Effective electron mass and minimum direct gap of crystals of space group I-4m2 that contain tellurium: calculated values

The table lists the calculated effective electron mass and minimum direct gap of 7 crystals of space group I-4m2 that contain tellurium, obtained at the TASK level with GPAW 26.7.0. Before these calculations, the crystal structures had been relaxed with PBEsol.

```
crystal     electron mass (mₑ)  minimum direct gap (eV)
KLiMgTe2                 0.371                    4.110
KLiZnTe2                 0.272                    3.083
KLiCdTe2                 0.262                    2.814
Mg2HgTe2Se               0.199                    2.007
KLiHgTe2                 0.191                    1.515
Zn2HgTe2Se               0.106                    1.322
Cd2HgTe2Se               0.089                    1.055
```

Sorting the crystals by effective electron mass gave exactly the same order as sorting them by minimum direct gap, without exception.